Quantum ESPRESSO was used with PBEsol for all entries. The table holds maximum gap near the Fermi level and defect formation energy. It covers 15 point defects in crystals that contain hafnium.

```
crystal    crystal structure                                               defect  max. gap near the Fermi level (eV)  defect formation energy (eV)
Hf3N4                  I-43d                    Cu interstitial, cell of 29 atoms                                 1.6                          2.18
HfSiO4                  Cmmm           O vacancy (next to 2 Si), cell of 23 atoms                                 2.0                          5.40
Mg4HfTiO8             P222_1            O vacancy (site 1 of 4), cell of 27 atoms                                 2.4                          6.53
ZrHf3O8                I-42m                     O interstitial, cell of 25 atoms                                 4.1                          2.02
HfZn4SiO8                I-4                    Si interstitial, cell of 29 atoms                                 1.5                          2.15
HfZn2SnO6                 R3            O vacancy (3-fold site), cell of 39 atoms                                 2.1                          4.35
HfTiO4              P2_12_12  O vacancy (next to 1 Hf and 2 Ti), cell of 23 atoms                                 2.6                          6.05
ZrHfO4                I4_1/a                    Zr interstitial, cell of 25 atoms                                 1.8                          2.97
HfSnS4                  Imma                  Sn-on-Hf antisite, cell of 24 atoms                                 0.4                          3.43
Zr2HfS6                    –                  Zr vacancy, sheet, cell of 26 atoms                                 1.4                          7.10
HfSi4GeN8                I-4                    Ge interstitial, cell of 29 atoms                                 0.5                          4.89
HfGe5N8                  I-4                     H interstitial, cell of 29 atoms                                 1.1                          0.82
HfTi3O8                 Cmmm            O vacancy (site 1 of 3), cell of 23 atoms                                 2.5                          4.81
Hf2TiS6                    –           Hf-on-Ti antisite, sheet, cell of 36 atoms                                 0.6                         -0.83
HfS2                       –                  Hf vacancy, sheet, cell of 35 atoms                                 0.5                          6.64
```

Among these crystals, the O interstitial in ZrHf3O8 has the largest maximum gap near the Fermi level. The Sn-on-Hf antisite in HfSnS4 has the smallest one. There is no clear trend between the defect formation energy and the maximum gap near the Fermi level. High and low values are mixed. The Ge interstitial in HfSi4GeN8 and the O vacancy in HfTi3O8 are close in defect formation energy, with 4.89 eV and 4.81 eV. They differ clearly in maximum gap near the Fermi level. The values are 0.5 eV and 2.5 eV.